**Calculated density and volume per atom of crystals of space group Cm**

The table lists density and volume per atom for 9 crystals of space group Cm. All values were calculated with r2SCAN+D3(BJ) in the unnamed code.

| crystal | density (g/cm³) | volume per atom (Å³) |
|---|---|---|
| Bi3SbTe6 | 7.296 | 34.47 |
| CaMg3Se4 | 3.191 | 27.89 |
| ZrHf3Te3Se3S2 | 6.736 | 26.92 |
| Ga4In2SeS5 | 4.361 | 23.73 |
| ZrTiSe2S2 | 4.419 | 22.62 |
| GaAlAs2 | 4.548 | 22.50 |
| GaInAsN | 6.166 | 18.41 |
| YGaIn2N4 | 6.156 | 14.98 |
| HfTiV2Si8 | 5.579 | 13.71 |

The density is highest for Bi3SbTe6 (7.296 g/cm³) and lowest for CaMg3Se4 (3.191 g/cm³). The density and the volume per atom show no clear relation in this table. Density in g/cm³ = 1.6605 × (mean atomic mass in u) / (volume per atom in Å³). Of the crystals in the table, 4 contain selenium. Mean density of this group: 4.677 g/cm³. Mean density of the others: 5.949 g/cm³.